Surface energy, band gap, ionisation energy and electron affinity of films that contain tin

This table contains 14 films that contain tin. Their surface energy, band gap, ionisation energy and electron affinity were not taken from experiment but calculated with r2SCAN in GPAW 26.7.0.

| crystal | crystal structure | film | surface energy (J/m²) | band gap (eV) | ionisation energy (eV) | electron affinity (eV) |
|---|---|---|---|---|---|---|
| SnSe(001) | rock salt | 9.0 Å | 0.3 | 0.415 | 4.158 | 3.7 |
| PbSnS2(010) | Amm2 | 6.2 Å | 0.4 | 0.974 | 4.926 | 4.0 |
| GeSnTeSe(11-20) | R3m | 4.2 Å | 0.2 | 1.089 | 4.942 | 3.9 |
| Ge2SnTe2Se(11-20) | P3m1 | 4.2 Å | 0.2 | 1.082 | 5.004 | 3.9 |
| CdSnAs2(110) | I-42d | 6.5 Å | 0.6 | 0.554 | 5.209 | 4.7 |
| SnS2(001) | Fd-3m | 7.8 Å | 0.4 | 1.351 | 6.211 | 4.9 |
| HfSnS4(110) | Imma | 10.4 Å | 0.4 | 1.426 | 6.457 | 5.0 |
| Cs2SnBr6(111) | Fm-3m | 12.5 Å | 0.1 | 2.046 | 6.567 | 4.5 |
| Rb2SnBr6(111) | Fm-3m | 18.4 Å | 0.1 | 1.831 | 6.630 | 4.8 |
| Cd2Sn3O8(110) | C2/m | 10.9 Å | 1.2 | 1.546 | 6.974 | 5.4 |
| Cs2SnCl6(111) | Fm-3m | 12.4 Å | 0.1 | 3.370 | 7.142 | 3.8 |
| SnSiO4(010) | Cmmm | 6.4 Å | 1.2 | 2.364 | 7.836 | 5.5 |
| GeSnO4(001) | I4_1/a | 5.4 Å | 0.8 | 2.017 | 8.109 | 6.1 |
| SnO2(100) | Pbcn | 9.5 Å | 1.9 | 1.722 | 8.289 | 6.6 |

The band gap and the ionisation energy largely increase together: the higher the ionisation energy, the larger the band gap in most cases. One deviation is found for SnO2(100) and Cs2SnBr6(111). The ionisation energy is 8.289 eV for SnO2(100) and 6.567 eV for Cs2SnBr6(111), while the band gap is 1.722 eV and 2.046 eV, so the band gap of SnO2(100) is smaller despite its higher ionisation energy.